**Computed electron affinity and minimum direct gap for films with (110) faces**

We calculated the electron affinity and minimum direct gap of 7 films with (110) faces with PBE0@PBE, using GPAW, and list them in the following table. Before the property calculations, each structure was relaxed with r2SCAN.

\begin{tabular}{lrrrr}
\hline
crystal & crystal structure & film & electron affinity (eV) & minimum direct gap (eV) \\
\hline
Na3BrCl2(110) & I4/mmm & 5.7 Å & 1.27 & 6.762 \\
Cs2PtF6(110) & Fm-3m & 6.3 Å & 2.75 & 5.711 \\
Ge2N2O(110) & Cmc2\_1 & 14.8 Å & 3.56 & 4.475 \\
ZnS(110) & zinc blende & 9.5 Å & 2.94 & 4.287 \\
SiGe(110) & zinc blende & 3.9 Å, H-capped & 2.17 & 3.542 \\
Rb2Se(110) & antifluorite & 23.0 Å & 1.33 & 3.161 \\
SrSe(110) & rock salt & 6.6 Å & 2.07 & 2.685 \\
\hline
\end{tabular}

The values of minimum direct gap scatter without a clear dependence on electron affinity. Ge2N2O(110) has the largest electron affinity (3.56 eV) and Na3BrCl2(110) the smallest electron affinity (1.27 eV).